Product of resistivity and mean free path and shear modulus of crystals of space group Pmm2 that contain tungsten

Using r2SCAN in the unnamed code, we obtained the product of resistivity and mean free path and shear modulus of 8 crystals of space group Pmm2 that contain tungsten. The table shows them.

```
crystal  resistivity × mean free path (×10⁻¹⁶ Ω m²)  shear modulus (GPa)
AgPtW2                                         12.9                   86
AgIrW2                                         10.2                  123
AgIrWMo                                        10.1                  117
CuIrW2                                          9.9                  109
TiWC2                                           9.7                  134
CuIrWMo                                         9.5                  111
PtRuW2                                          8.5                  159
VWC2                                            7.7                  196
```

In most cases, a larger product of resistivity and mean free path goes with a lower shear modulus. Compare AgIrW2 with CuIrW2. The product of resistivity and mean free path of AgIrW2 is larger, at 10.2 ×10⁻¹⁶ Ω m² against 9.9 ×10⁻¹⁶ Ω m². But its shear modulus is higher, at 123 GPa against 109 GPa. On average, the product of resistivity and mean free path is 11.1 ×10⁻¹⁶ Ω m² for the 3 crystals that contain silver. For the rest, it is 9.1 ×10⁻¹⁶ Ω m². The largest product of resistivity and mean free path in the table belongs to AgPtW2 (12.9 ×10⁻¹⁶ Ω m²). The smallest product of resistivity and mean free path belongs to VWC2 (7.7 ×10⁻¹⁶ Ω m²).